# Calculated maximum atomic spin moments of crystals that contain antimony

This brief covers 10 crystals that contain antimony. Their maximum atomic spin moments, as listed in the table, were calculated with r2SCAN in VASP. The structures used here are those obtained from an earlier relaxation with PBE+U. The mean atomic mass is not a calculated result but follows directly from the chemical formula.

| crystal | structure | mean atomic mass (u) | max. spin moment of an atom (μB) |
|---|---|---|---|
| Mn5Cr2SbO12 | C2/m | 35 | 3.9 |
| V2Sb3O8 | C2/c | 46 | 1.5 |
| Y3V2Sb3O14 | C2 | 44 | 2.6 |
| Mn2BiSbO6 | Cmcm | 54 | 4.5 |
| Cs2Cr2Sb2O7 | C2/m | 56 | 2.7 |
| BaV2Sb2O7 | R32 | 50 | 1.7 |
| Ni3Bi2SbO9 | C2/m | 57 | 1.6 |
| CrSbO3 | R3c | 44 | 2.9 |
| Cd4Fe6SbO12 | Fmm2 | 48 | 3.9 |
| V3Sb2O8 | P2_1/c | 40 | 2.4 |

- Of all entries, the maximum atomic spin moment is largest for Mn2BiSbO6, at 4.5 μB, and smallest for V2Sb3O8, at 1.5 μB.
- No clear relation between mean atomic mass and maximum atomic spin moment is evident in this table.
- Of the crystals listed, 4 contain vanadium. Their mean maximum atomic spin moment is 2.0 μB, while that of the others is 3.2 μB.